Survey of crystals of two elements with respect to Young's modulus, density and elastic constant C33

The table below lists the Young's modulus, density and elastic constant C33 of 10 crystals of two elements, calculated with PBEsol in SIESTA. The mean atomic mass is obtained from the composition and does not depend on the calculations.

\begin{tabular}{lrrrrr}
\hline
crystal & structure & Young's modulus (GPa) & density (g/cm³) & C33 (GPa) & mean atomic mass (u) \\
\hline
Ag2I3 & R-3c & 12.14 & 6.39 & 36.8 & 119.29 \\
Lu2C & R-3m & 104.87 & 10.08 & 132.4 & 120.65 \\
MoAs & I4\_1md & 231.27 & 8.77 & 252.2 & 85.44 \\
HfO2 & P4\_2/mnm & 271.72 & 9.42 & 482.1 & 70.16 \\
WO3 & P6/mmm & 288.68 & 6.38 & 598.7 & 57.96 \\
MgB2 & P6/mmm & 302.94 & 2.63 & 275.4 & 15.31 \\
AgRu3 & P4/mmm & 305.20 & 11.97 & 318.5 & 102.77 \\
TaP & WC type & 328.01 & 11.36 & 454.7 & 105.96 \\
BP & R-3m & 352.09 & 2.93 & 392.2 & 20.89 \\
NbN & WC type & 560.45 & 8.28 & 816.2 & 53.46 \\
\hline
\end{tabular}

The highest Young's modulus in the table belongs to NbN (560.45 GPa), the lowest to Ag2I3 (12.14 GPa). As a rule, the crystals whose elastic constant C33 is higher are also those whose Young's modulus is higher. The tendency is not without exceptions. Not every pair follows the trend, however. HfO2 has a higher elastic constant C33 than AgRu3, with 482.1 GPa compared with 318.5 GPa, but its Young's modulus of 271.72 GPa is lower than the 305.20 GPa of AgRu3.